This table holds calculated band gap and volume per atom for 6 crystals that contain selenium. The method is TPSSh, the program VASP 6.6.1. The mean atomic mass is not a calculated result but follows from the formula.

\begin{tabular}{lrrrr}
\hline
crystal & structure & band gap (eV) & mean atomic mass (u) & volume per atom (Å³) \\
\hline
ZnCu2GeSe4 & I-4 & 0.8 & 73 & 21.917 \\
Mg2InAgSe4 & I-42m & 2.0 & 73 & 27.473 \\
CaMgInAgSe4 & I-4 & 2.1 & 75 & 29.660 \\
AlCd2AgSe4 & I-42m & 1.6 & 84 & 27.097 \\
ZnCu2GeTe2Se2 & P1 & 0.7 & 85 & 24.417 \\
ZnHgSe2 & Cm & 0.7 & 106 & 26.314 \\
\hline
\end{tabular}

The volume per atom mostly rises with the band gap: a larger band gap tends to mean a larger volume per atom. Compare ZnCu2GeSe4 with ZnHgSe2: band gap 0.8 eV against 0.7 eV, volume per atom 21.917 Å³ against 26.314 Å³. The band gap of ZnCu2GeSe4 is larger, and still its volume per atom is smaller. The mean band gap is 0.7 eV among the 3 crystals that contain zinc and 1.9 eV among the rest.